For 16 crystals that contain bismuth, the elastic constant C44 and transverse speed of sound were calculated with PET-MAD-S 1.6, using UPET, and the results are collected in the table.

```
crystal       structure  C44 (GPa)  transverse speed of sound (km/s)
AlWBi              I4mm       90.5                              2.55
GaBiN2           P4/mmm       87.3                              3.01
GaBi        zinc blende       31.6                              1.82
Ga2InBi2As        I-4m2       31.4                              1.86
Na2VBiO6             R3       27.1                              2.65
Sr2Ag2BiAs        P-6m2       23.8                              2.00
NaLiVBiO6            R3       22.2                              2.56
La2Pd2Bi         P4/mbm       21.7                              1.65
Ca4ZnBi            P4mm       19.5                              2.19
Ga2InBi3           P3m1       19.2                              1.75
NaMgBi           P4/nmm       17.4                              1.92
La4Bi3Sb          Pm-3m       15.9                              1.81
ZnSnBi2             R3m       13.6                              1.53
CsRe2BiO8         P-3m1       11.9                              1.05
CdSiBi2            P3m1       10.6                              1.08
Cs2RbBiH6         Fm-3m        6.7                              1.53
```

The highest elastic constant C44 in this set belongs to AlWBi (90.5 GPa) and the lowest to Cs2RbBiH6 (6.7 GPa). In most pairs of crystals, the one with the higher elastic constant C44 also has the higher transverse speed of sound. The tendency does not hold for GaBi compared with NaLiVBiO6. With 31.6 GPa its elastic constant C44 is higher than the 22.2 GPa of NaLiVBiO6, while its transverse speed of sound of 1.82 km/s is lower than 2.56 km/s.